I computed density, volume per atom and density of states near the Fermi level for 15 crystals that contain boron with PBEsol, using GPAW 26.7.0. The results are in the table. The mean atomic mass is not a calculated result. It follows from the formula.

| crystal | structure | density (g/cm³) | volume per atom (Å³) | mean atomic mass (u) | DOS within 0.2 eV of the Fermi level (states/eV per atom) |
|---|---|---|---|---|---|
| InAgB2C2 | P-3m1 | 6.8 | 10.96 | 44.72 | 0.19 |
| BSbP2 | P3m1 | 4.7 | 17.24 | 48.63 | 0.38 |
| Sc6AlB2Sb | P4/mmm | 3.8 | 19.33 | 44.01 | 0.34 |
| BSb | R-3m | 6.1 | 18.08 | 66.28 | 0.07 |
| RbB3C5 | Amm2 | 2.2 | 14.83 | 19.77 | 0.18 |
| ScIn3B3 | R3m | 4.9 | 20.23 | 60.26 | 0.40 |
| Sc3BBi | Pm-3m | 5.9 | 19.81 | 70.93 | 0.53 |
| Al2NiB6 | C2/m | 4.0 | 8.18 | 19.72 | 0.23 |
| CoRuB2 | P2_1/m | 8.8 | 8.60 | 45.41 | 0.54 |
| Fe2B | I4/mcm | 7.8 | 8.74 | 40.83 | 0.84 |
| GaBSbAs | Pmm2 | 5.7 | 20.33 | 69.30 | 0.06 |
| HfB2 | P6/mmm | 11.3 | 9.79 | 66.70 | 0.10 |
| Mn2B | I4/mcm | 7.8 | 8.56 | 40.23 | 0.79 |
| Sc6SnB2Sb | P4/mmm | 4.6 | 19.34 | 53.18 | 0.37 |
| In2BAs3 | P3m1 | 5.6 | 23.12 | 77.54 | 0.07 |

Where the volume per atom is larger, the mean atomic mass is mostly higher as well. One exception: Sc6AlB2Sb has a larger volume per atom than HfB2, 19.33 Å³ against 9.79 Å³, but its mean atomic mass is lower, 44.01 u against 66.70 u. The tendency fails likewise for RbB3C5 and CoRuB2. Of the two, RbB3C5 has the larger volume per atom (14.83 Å³ versus 8.60 Å³), but its mean atomic mass is lower, at 19.77 u versus 45.41 u.